The following 14 crystals of two elements were calculated with WC+SOC. The program was Elk 10.4.9. The table shows their Fermi velocity and density of states near the Fermi level. The geometries were not relaxed with the same method. They had been relaxed with PBEsol in advance. One column differs in kind. The mean atomic mass follows from the formula and is not a calculated result.

| crystal | structure | mean Fermi velocity (×10⁵ m/s) | DOS within 0.2 eV of the Fermi level (states/eV per atom) | mean atomic mass (u) |
|---|---|---|---|---|
| Al2Pt | antifluorite | 9.6 | 0.4 | 83 |
| CoNi | P4/mmm | 3.0 | 1.1 | 59 |
| LiZn | CsCl type | 10.6 | 0.3 | 36 |
| ZnAu | CsCl type | 14.3 | 0.2 | 131 |
| RhTe | NiAs type | 5.5 | 0.6 | 115 |
| AlRu | CsCl type | 5.6 | 0.8 | 64 |
| PdTe | NiAs type | 5.7 | 0.5 | 117 |
| ZnPt3 | Cu3Au type | 3.7 | 0.9 | 163 |
| MnTe | NiAs type | 2.9 | 0.4 | 91 |
| RhTe | rock salt | 7.0 | 0.7 | 115 |
| Al2Pd | antifluorite | 10.5 | 0.4 | 53 |
| ZnIn | CsCl type | 15.3 | 0.4 | 90 |
| NiRu | P4/mmm | 3.8 | 1.3 | 80 |
| LaTe | rock salt | 6.3 | 0.7 | 133 |

The density of states near the Fermi level spans a range from 0.2 states/eV per atom for ZnAu to 1.3 states/eV per atom for NiRu. An inverse trend is visible. Crystals with a higher density of states near the Fermi level mostly show a lower Fermi velocity. AlRu is an exception. Its density of states near the Fermi level is higher than that of MnTe (0.8 states/eV per atom against 0.4 states/eV per atom). Yet its Fermi velocity, 5.6 ×10⁵ m/s, is higher than that of MnTe, 2.9 ×10⁵ m/s.